Calculated change in volume per atom, density of states near the Fermi level and distance to the site's neighbours for point defects in crystals that contain carbon

Using PBEsol in GPAW, we calculated the change in volume per atom, density of states near the Fermi level and distance to the site's neighbours of 8 point defects in crystals that contain carbon, which the table below summarizes.

```json
[
  {"crystal": "Nb4SiC3", "crystal structure": "P6_3/mmc", "defect": "25% Sb", "change in volume (%)": 1.780, "DOS within 0.4 eV of the Fermi level (states/eV per atom)": 0.44, "mean distance to neighbours (Å)": 2.9283},
  {"crystal": "HfTiCN", "crystal structure": "P4/mmm", "defect": "25% V, −1% biaxial strain in the (001) plane", "change in volume (%)": -0.379, "DOS within 0.4 eV of the Fermi level (states/eV per atom)": 0.35, "mean distance to neighbours (Å)": 2.1848},
  {"crystal": "TaC", "crystal structure": "rock salt", "defect": "Al-doped, cell of 32 atoms", "change in volume (%)": -0.695, "DOS within 0.4 eV of the Fermi level (states/eV per atom)": 0.32, "mean distance to neighbours (Å)": 2.1696},
  {"crystal": "Si2GeC", "crystal structure": "Cm", "defect": "25% N", "change in volume (%)": 5.339, "DOS within 0.4 eV of the Fermi level (states/eV per atom)": 0.15, "mean distance to neighbours (Å)": 2.1150},
  {"crystal": "Ta2C", "crystal structure": "CdI2 type", "defect": "V-doped, cell of 27 atoms", "change in volume (%)": -1.001, "DOS within 0.4 eV of the Fermi level (states/eV per atom)": 0.30, "mean distance to neighbours (Å)": 2.0983},
  {"crystal": "Si3GeSnC3", "crystal structure": "P3m1", "defect": "8.33% N", "change in volume (%)": 0.334, "DOS within 0.4 eV of the Fermi level (states/eV per atom)": 0.21, "mean distance to neighbours (Å)": 2.0837},
  {"crystal": "SiGe5C2", "crystal structure": "R3m", "defect": "B-doped, cell of 32 atoms", "change in volume (%)": -3.114, "DOS within 0.4 eV of the Fermi level (states/eV per atom)": 0.11, "mean distance to neighbours (Å)": 2.0480},
  {"crystal": "Si5Ge2C3", "crystal structure": "Cm", "defect": "20% Ga", "change in volume (%)": 1.108, "DOS within 0.4 eV of the Fermi level (states/eV per atom)": 0.12, "mean distance to neighbours (Å)": 2.0267}
]
```

A higher density of states near the Fermi level is, in most cases, accompanied by a larger distance to the site's neighbours. V-doped Ta2C departs from this trend. Its density of states near the Fermi level is higher than that of Si2GeC with 25% N (0.30 states/eV per atom against 0.15 states/eV per atom), yet its distance to the site's neighbours is smaller (2.0983 Å against 2.1150 Å).